### Table of change in volume per atom, substitution energy and distance to the site's neighbours: point defects in crystals that contain aluminium

For 6 point defects in crystals that contain aluminium, the change in volume per atom, substitution energy and distance to the site's neighbours given here were computed at the GAM level using VASP.

```json
[
  {"crystal": "AlCo2Si2", "crystal structure": "P-3m1", "defect": "In-doped, cell of 45 atoms", "change in volume (%)": 1.527, "substitution energy (eV)": 2.1, "mean distance to neighbours (Å)": 2.441},
  {"crystal": "Al5Mo", "crystal structure": "R-3c", "defect": "Hg-doped, cell of 48 atoms", "change in volume (%)": 1.144, "substitution energy (eV)": 2.2, "mean distance to neighbours (Å)": 2.826},
  {"crystal": "Al6C3N2", "crystal structure": "R-3m", "defect": "P-doped, cell of 44 atoms", "change in volume (%)": 2.792, "substitution energy (eV)": 0.6, "mean distance to neighbours (Å)": 2.201},
  {"crystal": "AlN", "crystal structure": "zinc blende", "defect": "Zn-doped, cell of 54 atoms", "change in volume (%)": 0.865, "substitution energy (eV)": 3.5, "mean distance to neighbours (Å)": 2.044},
  {"crystal": "Al10WMo", "crystal structure": "P312", "defect": "Cd-doped, cell of 36 atoms", "change in volume (%)": 1.420, "substitution energy (eV)": 1.7, "mean distance to neighbours (Å)": 2.813},
  {"crystal": "Al2Pt", "crystal structure": "antifluorite", "defect": "Fe-doped, cell of 48 atoms", "change in volume (%)": -0.642, "substitution energy (eV)": 2.3, "mean distance to neighbours (Å)": 2.481}
]
```

The substitution energy is highest for Zn-doped AlN and lowest for P-doped Al6C3N2, with values of 3.5 eV and 0.6 eV respectively. Taken as a whole, the entries with a larger change in volume per atom show a lower substitution energy in most cases. The trend does not hold for In-doped AlCo2Si2 and Cd-doped Al10WMo. Although the change in volume per atom of In-doped AlCo2Si2 is larger (1.527 % compared with 1.420 %), its substitution energy of 2.1 eV is higher than the 1.7 eV of Cd-doped Al10WMo. The energies listed are those of neutral defects, taking the pure elements as the source and sink of the exchanged atoms.